# Electron affinity, minimum direct gap and ionisation energy for a set of films with (111) faces that contain tin

The following table summarises the electron affinity, minimum direct gap and ionisation energy of 6 films with (111) faces that contain tin, each calculated with PBEsol as implemented in VASP 6.6.1.

```
crystal	crystal structure	film	electron affinity (eV)	minimum direct gap (eV)	ionisation energy (eV)
Cs2SnI6(111)	Fm-3m	6.7 Å	5.13	0.6	5.7
SnF2(111)	fluorite	16.7 Å	2.60	3.2	5.6
Sn(111)	diamond	3.8 Å, H-capped	4.28	0.6	4.9
Cs2SnCl6(111)	Fm-3m	11.9 Å	4.05	2.8	6.8
Cs2SnBr6(111)	Fm-3m	12.5 Å	4.73	1.5	6.3
Mg2Sn(111)	antifluorite	15.6 Å	3.19	0.9	3.4
```

Looking down the table, one sees that the minimum direct gap mostly runs opposite to the electron affinity: crystals with a larger electron affinity usually have a smaller minimum direct gap. The trend does not hold for Cs2SnCl6(111) and Mg2Sn(111). Although Cs2SnCl6(111) has the larger electron affinity of the two (4.05 eV against 3.19 eV), its minimum direct gap is larger than that of Mg2Sn(111) (2.8 eV against 0.9 eV).